The table below lists lattice parameter c, lattice parameter b and volume per atom for 7 crystals of space group Ama2, calculated with PBE in SIESTA. Mean atomic mass comes from the formula alone, not from the calculations.

```
crystal  mean atomic mass (u)  c (Å)   b (Å)  volume per atom (Å³)
WMo                     139.9   7.16   7.158                  16.3
TaW2Mo                  161.1   7.25   7.245                  16.9
TaW                     182.4   7.36   7.337                  17.5
Nb2VSn                   88.9   7.43   7.352                  17.9
Ni2CuSn                  74.9   5.37   9.435                  13.6
AuPd2Sn                 132.1   5.75  10.277                  17.5
SiGe                     50.4   7.98  11.281                  22.5
```

The largest volume per atom in the table belongs to SiGe (22.5 Å³), the smallest to Ni2CuSn (13.6 Å³). There is a positive tendency between lattice parameter c and volume per atom. Where the lattice parameter c is larger, the volume per atom is mostly larger too. TaW2Mo goes against this: its lattice parameter c is larger than that of AuPd2Sn (7.25 Å against 5.75 Å), yet its volume per atom is smaller (16.9 Å³ against 17.5 Å³).